Table of mean nearest-neighbour distance and density of states near the Fermi level for crystals of space group R3m

Below are the mean nearest-neighbour distance and density of states near the Fermi level of 11 crystals of space group R3m. The values come from r2SCAN calculations done in VASP, not from measurement.

| crystal | mean nearest-neighbour distance (Å) | DOS within 0.2 eV of the Fermi level (states/eV per atom) |
|---|---|---|
| Si5Ge4C | 2.2457 | 0.053 |
| Li3Ag3Sn2 | 2.8227 | 0.243 |
| Ti4NbC2N3 | 2.1390 | 0.377 |
| HfNb4C2N3 | 2.2103 | 0.320 |
| HfTiSiC | 2.3162 | 0.387 |
| HfTiNb2C4 | 2.2318 | 0.282 |
| Ti4VC2N3 | 2.1050 | 0.397 |
| Si2Sn2Pb | 2.6343 | 0.092 |
| HfWCN | 2.1953 | 0.298 |
| Zn2GaCuSe4 | 2.4071 | 0.221 |
| Ti4TaC2N3 | 2.1398 | 0.369 |

At the top of the range in density of states near the Fermi level sits Ti4VC2N3 with 0.397 states/eV per atom, and at the bottom Si5Ge4C with 0.053 states/eV per atom. As a rule, the mean nearest-neighbour distance tends to be smaller where the density of states near the Fermi level is higher. Against the tendency, the mean nearest-neighbour distance of HfTiSiC is larger than that of HfWCN (2.3162 Å against 2.1953 Å), even though HfTiSiC has the higher density of states near the Fermi level (0.387 states/eV per atom against 0.298 states/eV per atom). The series Ti4VC2N3 0.397 states/eV per atom, Ti4NbC2N3 0.377 states/eV per atom, Ti4TaC2N3 0.369 states/eV per atom replaces one element by the next heavier member of its group, and the density of states near the Fermi level drops each time. For the 5 entries that contain titanium, the density of states near the Fermi level averages 0.362 states/eV per atom. The remaining entries average 0.204 states/eV per atom.